The table lists density of states near the Fermi level and work function for 10 films that contain iridium, calculated with PBE in GPAW.

| crystal | crystal structure | film | DOS within 0.2 eV of the Fermi level (states/eV per atom) | work function (eV) |
|---|---|---|---|---|
| NbIrGe(001) | Pnma | 3.7 Å | 0.79 | 4.2 |
| YCoIrSi2(100) | I-4m2 | 7.9 Å | 0.69 | 4.3 |
| Al9Ir2(001) | P2_1/c | 13.1 Å | 0.35 | 4.4 |
| Al3Ir(11-20) | P6_3/mmc | 10.7 Å | 0.24 | 4.5 |
| NiIrRu2Ge2(001) | P-4m2 | 18.7 Å | 1.43 | 4.6 |
| Ni2PtIrSi4(010) | – | 12 Å, Pt at the surface | 0.42 | 4.6 |
| TaIr3(111) | Cu3Au type | 4.5 Å | 1.19 | 4.9 |
| Nb2Zn3Ir3(111) | – | 9 Å, Ir at the surface | 0.72 | 5.0 |
| Ir2SO3(100) | – | 9 Å, S at the surface | 0.53 | 5.3 |
| IrO2(100) | – | 9 Å, O at the surface | 0.75 | 6.4 |

Of all entries, NiIrRu2Ge2(001) has the highest density of states near the Fermi level at 1.43 states/eV per atom, while Al3Ir(11-20) has the lowest at 0.24 states/eV per atom. No clear link between the density of states near the Fermi level and the work function is visible here.